Boron vacancies: outward shift of the neighbours, maximum shift of a host atom and maximum atomic spin moment

Listed are 16 boron vacancies. For each, outward shift of the neighbours, maximum shift of a host atom and maximum atomic spin moment were calculated with PBEsol, using VASP 6.6.1.

\begin{tabular}{lrrrrr}
\hline
crystal & crystal structure & defect & mean outward shift of neighbours (Å) & max. shift of a host atom (Å) & max. spin moment of an atom (μB) \\
\hline
BaB2S4 & Cc & B vacancy (3-fold site), cell of 27 atoms & -0.211 & 1.056 & 0.3 \\
BAsO4 & I-4 & B vacancy, cell of 29 atoms & -0.096 & 0.716 & 0.4 \\
AlGa2BN4 & Pm & B vacancy, cell of 31 atoms & 0.378 & 0.518 & 0.4 \\
AlB5N6 & R3 & B vacancy (site 1 of 3), cell of 47 atoms & 0.138 & 0.369 & 0.2 \\
MgTiB2O6 & R-3 & B vacancy, cell of 39 atoms & 0.283 & 0.284 & 0.5 \\
B3BiO6 & C2 & B vacancy (4-fold site), cell of 29 atoms & 0.116 & 0.281 & 0.6 \\
Al2B3N5 & R3m & B vacancy (site 3 of 3), cell of 39 atoms & 0.212 & 0.244 & 0.2 \\
BPO4 & I-4 & B vacancy, cell of 29 atoms & 0.064 & 0.223 & 0.5 \\
CeB6 & Pm-3m & B vacancy, cell of 27 atoms & -0.056 & 0.093 & 0.0 \\
FeNiB2 & P2\_1/m & B vacancy (site 2 of 2), cell of 31 atoms & -0.017 & 0.090 & 1.0 \\
GdB6 & Pm-3m & B vacancy, cell of 27 atoms & -0.056 & 0.082 & 6.7 \\
NdB6 & Pm-3m & B vacancy, cell of 27 atoms & -0.026 & 0.065 & 3.1 \\
Co23B6 & Fm-3m & B vacancy, cell of 28 atoms & -0.049 & 0.060 & 1.9 \\
Fe3CoB4 & Amm2 & B vacancy (site 1 of 3), cell of 23 atoms & -0.022 & 0.049 & 1.9 \\
GaBO3 & R-3c & B vacancy, cell of 39 atoms & 0.037 & 0.040 & 0.7 \\
CoNiB & Fmmm & B vacancy, −2.4\% biaxial strain in the (100) plane, cell of 23 atoms & -0.015 & 0.040 & 1.0 \\
\hline
\end{tabular}

Crystals with a larger maximum shift of a host atom tend to have a smaller maximum atomic spin moment. The B vacancy in BAsO4 and the B vacancy in CeB6 do not follow this tendency. The maximum shift of a host atom of the B vacancy in BAsO4 is larger (0.716 Å vs. 0.093 Å), yet its maximum atomic spin moment is larger than that of the B vacancy in CeB6 (0.4 μB vs. 0.0 μB). Maximum atomic spin moment: maximum 6.7 μB for the B vacancy in GdB6, minimum 0.0 μB for the B vacancy in CeB6.